This entry lists 11 point defects in crystals that contain titanium together with their density of states near the Fermi level, defect formation energy, outward shift of the neighbours and maximum shift of a host atom, which I obtained from PBE calculations in Quantum ESPRESSO 7.5.

```
crystal,crystal structure,defect,DOS within 0.4 eV of the Fermi level (states/eV per atom),defect formation energy (eV),mean outward shift of neighbours (Å),max. shift of a host atom (Å)
Hf2TiCN2,P3m1,"C vacancy, cell of 23 atoms",0.32,1.59,0.08,0.121
Ti8Si7Ge,P2/m,"Si vacancy (site 3 of 5), cell of 31 atoms",0.69,1.95,-0.02,0.071
ZrTiN2,R-3m,"Zr-on-Ti antisite, cell of 28 atoms",0.40,0.07,0.05,0.053
Ti2Ni,antifluorite,"Ti-on-Ni antisite, cell of 24 atoms",1.61,2.69,0.06,0.059
Ti3Co20B6,Fm-3m,"B-on-Co antisite (14-fold site), cell of 29 atoms",1.03,1.04,-0.08,0.105
Hf4TiCN4,R3m,"N vacancy (site 1 of 4), cell of 29 atoms",0.30,2.72,0.09,0.146
ZrTiH2,P-4m2,"H vacancy (next to 4 Ti), cell of 31 atoms",0.65,0.95,-0.08,0.086
TiRu,CsCl type,"Ru-on-Ti antisite, cell of 32 atoms",0.46,4.22,0.04,0.064
Ti2AlN,P6_3/mmc,"N vacancy, cell of 31 atoms",0.56,4.52,0.06,0.058
TiTa2Nb2C5,Cm,"C vacancy (site 4 of 5), cell of 29 atoms",0.33,0.24,0.08,0.086
TiCrS4,Cmmm,"Ti vacancy, cell of 23 atoms",0.60,6.27,0.05,0.220
```

Of all entries, the Ti vacancy in TiCrS4 comes out with the largest maximum shift of a host atom (0.220 Å), while the Zr-on-Ti antisite in ZrTiN2 has the smallest (0.053 Å). As far as I can tell, the density of states near the Fermi level and the maximum shift of a host atom vary independently in this table.

For the defect energies I assume neutral defects and atoms exchanged with the pure elements.